### Point defects in crystals that contain sulfur: distance to the site's neighbours and change in volume per atom

This table covers 11 point defects in crystals that contain sulfur. It shows distance to the site's neighbours and change in volume per atom. Each value is a PBE result from Quantum ESPRESSO.

```
crystal     crystal structure                                                              defect  mean distance to neighbours (Å)  change in volume (%)
Ti6SeS5                 P-6m2                                                              20% Te                             2.79                 6.775
K2S              antifluorite                                          Bi-doped, cell of 24 atoms                             3.49                 5.522
ZnCdHgS3                 P3m1  In-doped, +2% biaxial strain in the (0001) plane, cell of 24 atoms                             2.59                 1.803
Zn5Cd2Te6S                R3m                                                            6.67% Ga                             2.79                 0.761
SnPb4S5                  R-3m                                                              20% Br                             3.31                 5.682
SrS                 rock salt                                          Ba-doped, cell of 32 atoms                             3.11                 1.322
Cd4SeS3                 P-43m                                           P-doped, cell of 32 atoms                             2.52                -0.019
Mg3ZnS4                 Pm-3m                                                            8.33% In                             2.64                 1.757
LiAuS                    Fddd                                          Zn-doped, cell of 24 atoms                             2.41                -0.017
Zn2CdSeS2                  Cm                                                               25% P                             2.44                -0.055
Zn3HgSeS3                P3m1                                          Li-doped, cell of 32 atoms                             2.44                -2.724
```

At the top of the range is Bi-doped K2S, with the largest distance to the site's neighbours: 3.49 Å. At the bottom is Zn-doped LiAuS, with 2.41 Å. Crystals with a larger change in volume per atom mostly have a larger distance to the site's neighbours as well. The trend is not strict. In-doped ZnCdHgS3 goes against this. Its change in volume per atom is larger than that of Zn5Cd2Te6S with 6.67% Ga, 1.803 % against 0.761 %. Yet its distance to the site's neighbours is smaller: 2.59 Å against 2.79 Å. A mean distance to the site's neighbours of 2.58 Å holds for the 5 crystals that contain zinc. The remaining crystals average 2.94 Å.